# Table: volume per atom, maximum zone-centre phonon frequency without LO shift and density of crystals of space group P4/mmm

Calculations with MACE-MPA-0 in MACE 0.3.16 gave the volume per atom, maximum zone-centre phonon frequency without LO shift and density listed here. The table holds 7 crystals of space group P4/mmm.

```
crystal    volume per atom (Å³)  max. phonon at Γ, no LO shift (cm⁻¹)  density (g/cm³)
InPd2Sn                    19.1                                   152            9.696
FeAg                       15.1                                   211            9.029
MoTeO6                     14.1                                   754            4.709
ZrRuPb2O6                  14.0                                   694            8.349
ScNbPb2O6                  13.9                                   715            7.717
TaAlSn2O6                  12.4                                   648            7.229
NbCrN2                     10.0                                   445            7.159
```

The highest density in the table belongs to InPd2Sn. The lowest belongs to MoTeO6. Compare maximum zone-centre phonon frequency without LO shift and density. In most cases, the crystal with the higher maximum zone-centre phonon frequency without LO shift has the lower density. The tendency does not hold for ZrRuPb2O6 and NbCrN2. The maximum zone-centre phonon frequency without LO shift is 694 cm⁻¹ for ZrRuPb2O6 and 445 cm⁻¹ for NbCrN2. The density is 8.349 g/cm³ for ZrRuPb2O6 and 7.159 g/cm³ for NbCrN2, so higher for ZrRuPb2O6. The mean density is 7.001 g/cm³ for the 4 crystals that contain oxygen, and 8.628 g/cm³ for the others.

These results say nothing about whether each crystal can be made. Some of them exist only on paper.